For a first look at crystals of space group P2/m, the table shows the minimum direct gaps of 8 of them, as calculated with r2SCAN in GPAW. The mean atomic mass is worked out from the formula, not from the calculations.

```
crystal,minimum direct gap (eV),mean atomic mass (u)
Mg5ZnO6,4.657,24
Hf3TiO8,2.804,59
HfSi3O8,2.384,33
HfCd4SiO8,1.835,56
TiSi3O8,1.607,22
Mg2ZnCd3S6,1.437,54
Cu7AgO4,0.745,51
Y6ScBN8,0.739,44
```

The largest minimum direct gap belongs to Mg5ZnO6 (4.657 eV), and the smallest to Y6ScBN8 (0.739 eV). The mean atomic mass does not follow the minimum direct gap in any clear way for these crystals.